**Computed outward shift of the neighbours and maximum shift of a host atom for point defects in crystals that contain phosphorus**

The table lists 19 point defects in crystals that contain phosphorus. For each crystal it gives the outward shift of the neighbours and maximum shift of a host atom. All values were calculated with GFN1-xTB in tblite 0.8.0.

\begin{tabular}{lrrrr}
\hline
crystal & crystal structure & defect & mean outward shift of neighbours (Å) & max. shift of a host atom (Å) \\
\hline
AlGa3As2P2 & R3m & As-on-P antisite (site 2 of 2), cell of 32 atoms & 0.04 & 0.040 \\
Al4AsP3 & I-42m & P-on-As antisite, −0.5\% biaxial strain in the (001) plane, cell of 40 atoms & -0.05 & 0.054 \\
Al4As3P & Pmm2 & As-on-P antisite, cell of 32 atoms & 0.06 & 0.056 \\
Al6GaAs2P5 & R3m & As-on-P antisite (site 1 of 5), cell of 42 atoms & 0.05 & 0.061 \\
Al2GaAs2P & P3m1 & Al-on-Ga antisite, cell of 24 atoms & -0.06 & 0.063 \\
AlGa5As5P & Pm & Al-on-Ga antisite (site 2 of 5), cell of 24 atoms & -0.06 & 0.064 \\
Al5GaP6 & Cm & Ga-on-Al antisite (site 3 of 5), cell of 48 atoms & 0.06 & 0.067 \\
Al3As2P & P3m1 & P-on-As antisite (site 1 of 2), cell of 54 atoms & -0.05 & 0.069 \\
Al2Ga4As3P3 & Pm & Ga-on-Al antisite (site 2 of 2), cell of 24 atoms & 0.06 & 0.074 \\
AlGa2As2P & I-4m2 & Al-on-Ga antisite, cell of 30 atoms & -0.07 & 0.076 \\
AlGa4As4P & Cm & Ga vacancy (site 4 of 4), cell of 29 atoms & -0.10 & 0.174 \\
GaAlP2 & P3m1 & P-on-Al antisite, cell of 36 atoms & 0.01 & 0.226 \\
AlInP2 & Pmc2\_1 & Al-on-In antisite, cell of 32 atoms & -0.21 & 0.241 \\
B3AsP2 & P3m1 & B vacancy (next to 1 As and 3 P), cell of 23 atoms & -0.16 & 0.245 \\
In2AsP & R3m & P-on-In antisite (next to 3 As and 1 P), cell of 28 atoms & -0.14 & 0.361 \\
Al2AsP & P3m1 & As-on-Al antisite (next to 1 As and 3 P), cell of 32 atoms & 0.05 & 0.369 \\
B2PN & R3m & P-on-B antisite (next to 3 N and 1 P), cell of 28 atoms & 0.26 & 0.377 \\
Ga3In3AsP5 & P3m1 & As-on-Ga antisite (site 1 of 3), cell of 36 atoms & -0.01 & 0.438 \\
Al5As4P & I-4 & As-on-Al antisite (next to 3 As and 1 P), cell of 30 atoms & 0.11 & 0.471 \\
\hline
\end{tabular}

Of all crystals here, the P-on-B antisite in B2PN has the largest outward shift of the neighbours. Its value is 0.26 Å. The smallest outward shift of the neighbours is that of the Al-on-In antisite in AlInP2, at -0.21 Å. In this table, the outward shift of the neighbours and the maximum shift of a host atom show no clear relation. 3 crystals contain indium. Their mean outward shift of the neighbours is -0.12 Å. The mean for the others is 0.01 Å.